For this exercise we calculated the formation energy and volume per atom of 10 crystals that contain copper with r2SCAN+rVV10+SOC, using the unnamed code, and collected the results in the table.

<table>
<tr><th>crystal</th><th>structure</th><th>formation energy (eV/atom)</th><th>volume per atom (Å³)</th></tr>
<tr><td>GaCuTe2</td><td>I-42d</td><td>-0.31</td><td>26.932</td></tr>
<tr><td>Ga2Cu2TeS3</td><td>C2</td><td>-0.62</td><td>20.299</td></tr>
<tr><td>CuAu3</td><td>Pmm2</td><td>0.01</td><td>15.863</td></tr>
<tr><td>GaCuTeS</td><td>Cc</td><td>-0.50</td><td>22.308</td></tr>
<tr><td>LaCuAuGe2</td><td>I-4m2</td><td>-0.64</td><td>19.213</td></tr>
<tr><td>Zr5CuSn3</td><td>P6_3/mcm</td><td>-0.64</td><td>20.912</td></tr>
<tr><td>Cu2AgSn</td><td>P-6m2</td><td>0.22</td><td>17.427</td></tr>
<tr><td>GaCuS2</td><td>I-42d</td><td>-0.77</td><td>18.377</td></tr>
<tr><td>Zr10CuAuSn6</td><td>P-31m</td><td>-0.67</td><td>21.243</td></tr>
<tr><td>Ga2Cu2Te3S</td><td>C2</td><td>-0.40</td><td>24.557</td></tr>
</table>

The formation energy is highest for Cu2AgSn, at 0.22 eV/atom, and lowest for GaCuS2, at -0.77 eV/atom. We looked for a link between the volume per atom and the formation energy in this table and found none that is clear.